## Calculated mean nearest-neighbour distance and surface energy of films that contain nickel

For 11 films that contain nickel, we calculated the mean nearest-neighbour distance and surface energy with MACE-MPA-0, using MACE, and the results are collected in the table below.

| crystal | crystal structure | film | mean nearest-neighbour distance (Å) | surface energy (J/m²) |
|---|---|---|---|---|
| InNiAuSn(11-20) | P3m1 | 8.4 Å | 2.5983 | 0.8 |
| LuAlNiRe(110) | F-43m | 4.4 Å | 2.5471 | 1.0 |
| TiAl2Ni(100) | I4/mmm | 4.3 Å | 2.5248 | 1.4 |
| Al2NiPt(110) | Pmmm | 4.2 Å | 2.4814 | 1.3 |
| FeNi(110) | P4mm | 5.3 Å | 2.4741 | 2.4 |
| Ni3Cu2Sn2(001) | C2/m | 14.5 Å | 2.4586 | 1.0 |
| CoNiPt2Si2(11-20) | R3m | 7.7 Å | 2.2867 | 1.7 |
| VCo2NiSi2(010) | P2_1/m | 3.5 Å | 2.2718 | 2.1 |
| GaNi7P2(100) | I4/mmm | 7.2 Å | 2.2709 | 1.8 |
| FeNiB2(010) | Pmc2_1 | 3.9 Å | 1.8649 | 2.2 |
| Ni3N(11-20) | P6_322 | 9.2 Å | 1.8441 | 2.1 |

Crystals with a larger mean nearest-neighbour distance tend to have a lower surface energy. The trend does not hold for FeNi(110) and GaNi7P2(100). Although the mean nearest-neighbour distance of FeNi(110), 2.4741 Å, is larger than that of GaNi7P2(100), 2.2709 Å, its surface energy is higher, at 2.4 J/m² against 1.8 J/m².